# Computed values of maximum gap near the Fermi level and distance to the site's neighbours: zinc-doped crystals that contain tellurium

For each of 19 zinc-doped crystals that contain tellurium, the table gives maximum gap near the Fermi level and distance to the site's neighbours. The values come from calculations with PBEsol, carried out in the unnamed code.

```
crystal      crystal structure                             defect  max. gap near the Fermi level (eV)  mean distance to neighbours (Å)
PbTe                 rock salt         Zn-doped, cell of 32 atoms                               0.588                           3.1451
Tl2BiSbTe4                 P-1         Zn-doped, cell of 32 atoms                               0.320                           3.1361
SrTe                 rock salt         Zn-doped, cell of 32 atoms                               1.451                           3.1176
Sc2Ge2Te4Se                 Cm         Zn-doped, cell of 36 atoms                               0.496                           2.8973
KInTe2                  I4/mcm         Zn-doped, cell of 32 atoms                               0.980                           2.6924
AlAgTe2                  I-42d         Zn-doped, cell of 32 atoms                               0.951                           2.6698
CdTe                  wurtzite         Zn-doped, cell of 36 atoms                               0.705                           2.6553
MgCd5Te6                  P3m1         Zn-doped, cell of 36 atoms                               0.880                           2.6548
AlAgSnTe4                  I-4         Zn-doped, cell of 35 atoms                               0.257                           2.6471
GaInTe2                      –  Zn-doped, sheet, cell of 36 atoms                               1.029                           2.6368
Al2CuAgTe4               I-42m         Zn-doped, cell of 32 atoms                               0.628                           2.6311
InTe                         –  Zn-doped, sheet, cell of 36 atoms                               1.212                           2.6307
GaCd2AgTe4               I-42m         Zn-doped, cell of 32 atoms                               0.512                           2.6257
Mg2AlAgTe4               I-42m         Zn-doped, cell of 40 atoms                               1.626                           2.6246
GaAgTe2                  I-42d         Zn-doped, cell of 32 atoms                               0.321                           2.6165
GaCuTe2                  I-42d         Zn-doped, cell of 32 atoms                               0.396                           2.6154
Cd2TeSe                   P3m1         Zn-doped, cell of 32 atoms                               0.209                           2.5859
Ga2TeSe2                I4_1md         Zn-doped, cell of 40 atoms                               1.488                           2.5036
GaBiTeO6                  P312         Zn-doped, cell of 54 atoms                               2.167                           2.0575
```

The distance to the site's neighbours is largest for Zn-doped PbTe (3.1451 Å) and smallest for Zn-doped GaBiTeO6 (2.0575 Å). In this set, the distance to the site's neighbours shows no clear dependence on the maximum gap near the Fermi level. Splitting the table into the 6 crystals that contain gallium and the rest gives a mean distance to the site's neighbours of 2.5093 Å for the first group and 2.7760 Å for the second.